Ionisation energy, band gap and electron affinity, calculated for films with (11-20) faces

The table gives ionisation energy, band gap and electron affinity for 13 films with (11-20) faces, calculated with r2SCAN in VASP 6.6.1.

| crystal | crystal structure | film | ionisation energy (eV) | band gap (eV) | electron affinity (eV) |
|---|---|---|---|---|---|
| B2PN(11-20) | R3m | 7.2 Å | 5.20 | 0.5 | 4.7 |
| AlInBiAs(11-20) | R3m | 15.6 Å | 4.74 | 0.6 | 4.2 |
| Al2GaAs2P(11-20) | P3m1 | 5.9 Å | 5.62 | 0.7 | 4.9 |
| InAlSb2(11-20) | R3m | 4.5 Å | 5.21 | 1.5 | 3.7 |
| GaAlP2(11-20) | P3m1 | 9.6 Å | 5.86 | 2.0 | 3.9 |
| NaS(11-20) | P6_3/mmc | 4.5 Å | 3.99 | 2.2 | 1.8 |
| ZnCdTeSe(11-20) | R3m | 4.3 Å | 5.81 | 2.5 | 3.3 |
| AlGaAsN(11-20) | R3m | 3.6 Å | 5.88 | 2.5 | 3.3 |
| MgZnTe2(11-20) | R3m | 8.8 Å | 5.79 | 2.6 | 3.2 |
| MgZnSeS(11-20) | P3m1 | 10.0 Å | 6.26 | 3.1 | 3.2 |
| LiNbO3(11-20) | R3c | 5.1 Å | 6.61 | 4.0 | 2.6 |
| KBrO3(11-20) | R3m | 11.9 Å | 6.81 | 4.4 | 2.4 |
| Al2O3(11-20) | R3m | 6.0 Å | 6.92 | 4.8 | 2.1 |

Where the band gap is larger, the ionisation energy is mostly higher too. The tendency fails for NaS(11-20) and Al2GaAs2P(11-20): band gap 2.2 eV against 0.7 eV, ionisation energy 3.99 eV against 5.62 eV. The crystal with the larger band gap, NaS(11-20), has the lower ionisation energy. Ionisation energy values of 5.79 eV for MgZnTe2(11-20) and 5.86 eV for GaAlP2(11-20) give another exception: the ionisation energy of MgZnTe2(11-20) is lower, although its band gap is larger (2.6 eV against 2.0 eV). The 3 crystals that contain oxygen have a mean ionisation energy of 6.78 eV, the others one of 5.44 eV. Ionisation energy ranges from 3.99 eV for NaS(11-20) to 6.92 eV for Al2O3(11-20).